Below you'll find work function and density of states near the Fermi level of 10 films with (10-10) faces, as calculated with r2SCAN+SOC in the unnamed plane-wave code. The crystal structures had been relaxed with r2SCAN before these calculations.

```
crystal	crystal structure	film	work function (eV)	DOS within 0.2 eV of the Fermi level (states/eV per atom)
Zr6GeBi2(10-10)	P-62m	19.8 Å	3.72	0.622
ZrHfSn(10-10)	P-62m	13.3 Å	3.87	0.789
Zn5Au(10-10)	P-62m	12.4 Å	3.87	0.216
Hf2AlN(10-10)	P6_3/mmc	13.7 Å	3.91	0.525
HfGaNi(10-10)	P-62m	11.8 Å	4.07	0.525
Ta6Nb(10-10)	R-3	10.6 Å	4.41	1.214
Ti3Sn(10-10)	P6_3/mmc	10.1 Å	4.34	1.356
ThAlRh(10-10)	P-62m	6.1 Å	2.81	0.625
ZrS(10-10)	NiAs type	8.7 Å	3.39	0.765
Ti3In3Ir2(10-10)	P-62m	12.6 Å	4.18	0.535
```

Ta6Nb(10-10) has the largest work function here (4.41 eV), and ThAlRh(10-10) the smallest (2.81 eV). No clear trend links work function to density of states near the Fermi level in this set.